The table collects TM results from VASP for the minimum direct gap, density and volume per atom of 10 crystals that contain antimony.

| crystal | minimum direct gap (eV) | density (g/cm³) | volume per atom (Å³) |
|---|---|---|---|
| Ca3Sb2 (P-3m1) | 1.056 | 3.75 | 32.19 |
| AlSb (P4_2/mnm) | 0.997 | 4.05 | 30.47 |
| Mg3Sb2 (P-3m1) | 1.324 | 4.13 | 25.47 |
| AlSb (zinc blende) | 1.925 | 4.26 | 28.98 |
| AlSb (wurtzite) | 1.190 | 4.26 | 28.97 |
| Al2GaSb2P (Imm2) | 0.712 | 4.30 | 25.63 |
| B2SbP (P-4m2) | 0.623 | 5.05 | 14.34 |
| In3SbP2 (I-4m2) | 0.189 | 5.18 | 28.19 |
| ZnGeSb2 (I-42d) | 0.195 | 5.69 | 27.85 |
| BSb (wurtzite) | 1.416 | 6.24 | 17.64 |

The volume per atom ranges from 14.34 Å³ for B2SbP to 32.19 Å³ for Ca3Sb2. In most cases, the crystal with the larger volume per atom has the lower density. The tendency does not hold for In3SbP2 and Mg3Sb2. With a volume per atom of 28.19 Å³, In3SbP2 exceeds Mg3Sb2 (25.47 Å³) in this respect, but its density of 5.18 g/cm³ is higher than that of Mg3Sb2, which is 4.13 g/cm³. Density is the mean atomic mass over the volume per atom. For In3SbP2, the mean atomic mass of 88.0 u, against 63.3 u for Mg3Sb2, outweighs the larger volume per atom, so In3SbP2 is the denser crystal.